Computed lattice parameter b, lattice parameter a and maximum zone-centre phonon frequency without LO shift for crystals of space group P2 that contain silicon

Using UPET at the PET-OMAD-S level, we obtained the lattice parameter b, lattice parameter a and maximum zone-centre phonon frequency without LO shift of 12 crystals of space group P2 that contain silicon, as listed below.

| crystal | b (Å) | a (Å) | max. phonon at Γ, no LO shift (cm⁻¹) |
|---|---|---|---|
| WMoSi4 | 6.585 | 4.5746 | 425.2 |
| ZrTaVSi6 | 6.566 | 4.7232 | 404.4 |
| Ti3WSi5Ge3 | 8.296 | 4.7996 | 403.5 |
| TiNbWSi6 | 6.503 | 4.6861 | 401.3 |
| TiNbMoSi6 | 6.499 | 4.6805 | 397.3 |
| ZrTaWSi6 | 6.607 | 4.7480 | 396.7 |
| HfTiWSi6 | 6.560 | 4.7389 | 396.6 |
| ZrTaMoSi6 | 6.603 | 4.7452 | 394.8 |
| ZrTiWSi6 | 6.582 | 4.7499 | 391.4 |
| Zr3WSi5Ge3 | 8.540 | 5.0049 | 381.1 |
| ZrTiTaSi6 | 6.633 | 4.7884 | 376.9 |
| Hf3WSi5Ge3 | 8.512 | 4.9715 | 368.7 |

The maximum zone-centre phonon frequency without LO shift ranges from 368.7 cm⁻¹ for Hf3WSi5Ge3 to 425.2 cm⁻¹ for WMoSi4. There is a clear tendency for the maximum zone-centre phonon frequency without LO shift to be lower in crystals whose lattice parameter a is larger. One departure from this trend involves Ti3WSi5Ge3 and HfTiWSi6: although the lattice parameter a of Ti3WSi5Ge3 is larger (4.7996 Å versus 4.7389 Å), its maximum zone-centre phonon frequency without LO shift, 403.5 cm⁻¹, is higher than that of HfTiWSi6, 396.6 cm⁻¹. Nor does the tendency hold for ZrTaVSi6 and TiNbMoSi6. Here the lattice parameter a of ZrTaVSi6, 4.7232 Å, is larger than the 4.6805 Å of TiNbMoSi6, but the corresponding maximum zone-centre phonon frequency without LO shift values are 404.4 cm⁻¹ and 397.3 cm⁻¹, so the maximum zone-centre phonon frequency without LO shift of ZrTaVSi6 is higher. Down the group, the maximum zone-centre phonon frequency without LO shift decreases monotonically (Ti3WSi5Ge3 403.5 cm⁻¹, Zr3WSi5Ge3 381.1 cm⁻¹, Hf3WSi5Ge3 368.7 cm⁻¹).